### Results for crystals of space group I-4m2: elastic constant C12 and estimated Vickers hardness

In this experiment the elastic constant C12 and estimated Vickers hardness of 9 crystals of space group I-4m2 were computed with SevenNet-0, and SevenNet 0.13.0 was used for all runs. The table collects the results.

```
crystal,C12 (GPa),estimated Vickers hardness (GPa)
Al3As2P,40.4,5
Ga5AsP4,43.4,4
Ga2InP3,41.9,4
AlGa2P3,47.5,4
AlIn2As2P,34.4,4
GaIn2As2P,30.7,4
In5Sb2P3,28.8,2
In3Sb2P,29.4,2
In5Sb3P2,29.5,2
```

Of all crystals in the table, AlGa2P3 has the highest elastic constant C12, at 47.5 GPa, and In5Sb2P3 the lowest, at 28.8 GPa. In most pairs of crystals, the one with the higher estimated Vickers hardness also has the higher elastic constant C12. Al3As2P and AlGa2P3 go against this tendency: Al3As2P has the higher estimated Vickers hardness (5 GPa against 4 GPa), yet its elastic constant C12 is lower, 40.4 GPa against 47.5 GPa. Splitting the table into the 6 crystals that contain indium and the rest gives mean elastic constant C12 values of 32.5 GPa and 43.8 GPa.